Crystals of space group P2/m: bulk modulus, Debye temperature and shear modulus

The table below lists the calculated bulk modulus, Debye temperature and shear modulus of 14 crystals of space group P2/m, obtained with MACE-MPA-0 in MACE.

```
crystal     bulk modulus (GPa)  elastic Debye temperature (K)  shear modulus (GPa)
K6BrCl5                     16                          216.7                    9
Li5PCl2                     27                          318.0                   10
BeSnPb2Te4                  31                          150.3                   14
Pb4TeSeSO                   36                          151.7                   15
Fe2CoNi                    158                          366.8                   51
TiNbV2O8                   175                          552.0                   63
TiNbMo2                    212                          360.6                   63
NaLiNi2O4                  108                          588.4                   66
Al8CoNi4Pt                 145                          495.8                   78
Y6ScGaN8                   150                          531.4                   85
Ta2W2CN                    277                          340.0                   92
ScAlIn2N4                  191                          595.9                  106
ZrTiV2N4                   244                          648.3                  110
YSc2InN4                   174                          649.8                  121
```

As a rule, though not without exceptions, a higher shear modulus goes together with a higher Debye temperature in this table. Compare Ta2W2CN with TiNbV2O8. With 92 GPa against 63 GPa, Ta2W2CN has the higher shear modulus, and still its Debye temperature is lower: 340.0 K against 552.0 K.